This table gathers calculated formation energy and density for 14 crystals of space group Cm. The calculations were done in VASP 6.6.1 with PBE. The mean atomic mass in the table is not a result of the calculations. It follows directly from the formula.

| crystal | formation energy (eV/atom) | density (g/cm³) | mean atomic mass (u) |
|---|---|---|---|
| Ta2WMo2 | -0.089 | 14.637 | 147.5 |
| ZrTa2W3C6 | -0.291 | 13.391 | 89.7 |
| VMn2BiO7 | -1.765 | 5.780 | 43.8 |
| Lu3GaO6 | -3.111 | 8.314 | 69.1 |
| Al5GaAs3P3 | -0.523 | 3.261 | 43.5 |
| Zr2Hf4C3N3 | -1.425 | 10.960 | 81.2 |
| Pd3Pt5Si4Ge4 | -0.551 | 10.987 | 106.1 |
| Al12Sb3As8P | -0.396 | 3.677 | 55.0 |
| NiAuPdPt | 0.056 | 15.295 | 139.3 |
| KZrTiBiO6 | -2.494 | 4.575 | 48.3 |
| Al2GaIn4BSb8 | 0.027 | 5.153 | 98.0 |
| B5AsP2N2 | -0.223 | 3.778 | 21.9 |
| TaNb2P2C | -0.607 | 8.325 | 73.5 |
| Al3BiO6 | -2.371 | 5.306 | 38.6 |

NiAuPdPt has the highest density here, 15.295 g/cm³, while Al5GaAs3P3 has the lowest density, 3.261 g/cm³. As a rule of thumb for this table, the density is higher in crystals whose mean atomic mass is higher. Al12Sb3As8P and Al3BiO6 go against this. Although Al12Sb3As8P has the higher mean atomic mass of the two, 55.0 u against 38.6 u, its density is lower, 3.677 g/cm³ against 5.306 g/cm³. The lower density of Al12Sb3As8P compared with Al3BiO6 comes from the space its atoms occupy. Its volume per atom is 24.83 Å³, against 12.08 Å³ for Al3BiO6, and since density is the mean atomic mass over the volume per atom, this outweighs the heavier atoms of Al12Sb3As8P. The tendency does not hold for Al2GaIn4BSb8 and Lu3GaO6 either. The mean atomic mass is higher for Al2GaIn4BSb8 (98.0 u) than for Lu3GaO6 (69.1 u), but the density of Al2GaIn4BSb8 is lower, 5.153 g/cm³ as opposed to 8.314 g/cm³. It may seem odd that Al2GaIn4BSb8 is less dense than Lu3GaO6 while its atoms are heavier. The explanation is the volume per atom, which is 31.58 Å³ for Al2GaIn4BSb8 and 13.79 Å³ for Lu3GaO6. Because density is the mean atomic mass divided by this volume, the larger room per atom decides the comparison. Taking only the 3 crystals that contain arsenic, we get a mean density of 3.572 g/cm³. The other crystals give 9.338 g/cm³.